Band gap, volume per atom and elastic constant C12 of crystals that contain lithium, computed values

The band gap, volume per atom and elastic constant C12 of the 7 crystals that contain lithium in the following table are calculated values, obtained with PBEsol as implemented in SIESTA. The mean atomic mass is fixed by the formula of each crystal and is therefore not a calculated quantity.

| crystal | band gap (eV) | mean atomic mass (u) | volume per atom (Å³) | C12 (GPa) |
|---|---|---|---|---|
| Na4LiBr5 (I4/mmm) | 4.217 | 50 | 25.063 | 19.98 |
| NaLi2P (Heusler) | 1.341 | 17 | 15.186 | 24.76 |
| LiAg (CsCl type) | 0.000 | 57 | 15.033 | 48.97 |
| Li2Zn4PdPt (R-3m) | 0.000 | 72 | 13.255 | 94.28 |
| Li2AlRu (F-43m) | 0.000 | 35 | 13.262 | 77.29 |
| LiGa2Ag (Heusler) | 0.000 | 64 | 15.905 | 71.83 |
| LiBi (P4/mmm) | 0.000 | 108 | 23.565 | 25.22 |

There is a general tendency for the elastic constant C12 to be lower in crystals whose volume per atom is larger. LiGa2Ag and NaLi2P go against this: LiGa2Ag has the larger volume per atom of the two (15.905 Å³ against 15.186 Å³), yet its elastic constant C12 is higher (71.83 GPa against 24.76 GPa). The elastic constant C12 ranges from 19.98 GPa for Na4LiBr5 up to 94.28 GPa for Li2Zn4PdPt.